### Computed mean nearest-neighbour distance and surface energy of films that contain nickel

Gathered in the table are 11 films that contain nickel, together with their mean nearest-neighbour distance and surface energy as calculated with MACE using MACE-MPA-0.

| crystal | crystal structure | film | mean nearest-neighbour distance (Å) | surface energy (J/m²) |
|---|---|---|---|---|
| Fe2CoNi(110) | P4/mmm | 5.4 Å | 2.4874 | 2.32 |
| NbAl5Ni2(100) | I4/mmm | 3.9 Å | 2.4771 | 1.81 |
| TiNiCu(110) | I4mm | 8.9 Å | 2.4561 | 1.70 |
| Ni2Pt(010) | P2_1/m | 4.0 Å | 2.4501 | 2.05 |
| BaNi2P2(100) | I4/mmm | 5.9 Å | 2.4322 | 0.90 |
| Ti2NiIrSi2(100) | Pmn2_1 | 5.6 Å | 2.4047 | 2.41 |
| NiPtGe2(010) | P2_1/m | 7.2 Å | 2.3953 | 1.11 |
| Al3CoNi(010) | Imm2 | 3.6 Å | 2.3825 | 1.60 |
| MgNi2P(100) | Pnma | 9.6 Å | 2.3344 | 1.51 |
| CoNiSi2(100) | P2_1 | 4.5 Å | 2.3077 | 1.38 |
| FeNiB(110) | Fmmm | 7.1 Å | 2.0383 | 2.61 |

Knowing the mean nearest-neighbour distance of a crystal in this set says little about its surface energy, since the two vary without any evident pattern. Although the mean nearest-neighbour distances of Ti2NiIrSi2(100) (2.4047 Å) and NiPtGe2(010) (2.3953 Å) are almost equal, their surface energies differ markedly, at 2.41 J/m² and 1.11 J/m².